Below are the minimum direct gap, mean nearest-neighbour distance and effective electron mass for 12 crystals that contain zinc. I obtained every value from r2SCAN calculations run in VASP.

| crystal | structure | minimum direct gap (eV) | mean nearest-neighbour distance (Å) | electron mass (mₑ) |
|---|---|---|---|---|
| ZnAu2O4 | I4_1/a | 1.64 | 2.02 | 1.402 |
| ZnSnPbSe3 | P3m1 | 1.43 | 2.65 | 0.571 |
| Ca5ZnO6 | P-6m2 | 2.98 | 2.22 | 0.492 |
| CaZnO2 | Cmmm | 2.32 | 2.04 | 0.354 |
| Mg3ZnO4 | Pm-3m | 4.32 | 2.11 | 0.302 |
| Mg3ZnSi2Ge2N8 | P1 | 3.89 | 1.85 | 0.301 |
| Zn2SnO4 | Imma | 1.55 | 2.02 | 0.240 |
| MgZn4O5 | I-4m2 | 1.54 | 1.97 | 0.233 |
| ZnSnO3 | Pnma | 2.00 | 2.02 | 0.207 |
| Zn3Be2Se4S | R3m | 2.64 | 2.30 | 0.182 |
| Zn3TeS2 | I-4m2 | 1.67 | 2.41 | 0.168 |
| Zn3Te2Se | C222 | 0.92 | 2.60 | 0.087 |

As far as these results go, there is no clear link between effective electron mass and minimum direct gap. I find the largest effective electron mass for ZnAu2O4, at 1.402 mₑ, and the smallest effective electron mass for Zn3Te2Se, at 0.087 mₑ.